The table below lists the work function and density of states near the Fermi level of 11 films with (10-10) faces, calculated at the r2SCAN level with GPAW 26.7.0. Structural relaxation preceded these calculations and was done with PBEsol.

| crystal | crystal structure | film | work function (eV) | DOS within 0.2 eV of the Fermi level (states/eV per atom) |
|---|---|---|---|---|
| W3Mo3Ge4P2(10-10) | – | 8 Å, P at the surface | 4.71 | 0.794 |
| TaCu2Sn(10-10) | – | 7 Å, Ta at the surface | 4.70 | 1.002 |
| TaNbC2(10-10) | – | 8 Å, C at the surface | 4.61 | 0.329 |
| Ge3Sn3H2(10-10) | – | 11 Å, H-capped, H at the surface | 4.32 | 0.049 |
| Al9Cu7Ag2(10-10) | – | 7 Å, Ag at the surface | 4.32 | 0.284 |
| CuSn(10-10) | – | 7 Å, Sn at the surface | 4.32 | 0.499 |
| AlCu(10-10) | – | 7 Å, Cu at the surface | 4.31 | 0.259 |
| Ta2NbC3(10-10) | P-3m1 | 8.2 Å | 4.24 | 0.317 |
| Hf2TiC3(10-10) | P-3m1 | 11.1 Å | 3.59 | 0.420 |
| ScHf5(10-10) | P-62m | 19.1 Å | 3.26 | 0.654 |
| SrCaMg4(10-10) | P6_3mc | 16.5 Å | 3.01 | 0.729 |

The work function ranges from 3.01 eV for SrCaMg4(10-10) to 4.71 eV for W3Mo3Ge4P2(10-10). Comparing the work function with the density of states near the Fermi level, we find no clear trend in this table. Averaged over the 3 crystals that contain tantalum, the work function is 4.52 eV, compared with 3.98 eV for the others.